For 7 single layers, the table gives the electron affinity and mean nearest-neighbour distance as obtained from optB86b-vdW calculations carried out with VASP 6.6.1.

| crystal | electron affinity (eV) | mean nearest-neighbour distance (Å) |
|---|---|---|
| SnSe | 3.517 | 2.7238 |
| SnS | 3.315 | 2.5808 |
| ZrSe3 | 5.072 | 2.5665 |
| CrBr3 | 4.828 | 2.5011 |
| WMoS4 | 4.200 | 2.4087 |
| MoS2 | 4.330 | 2.4060 |
| BN | 1.699 | 1.4497 |

If the crystals are sorted by mean nearest-neighbour distance, their electron affinity shows no clear pattern.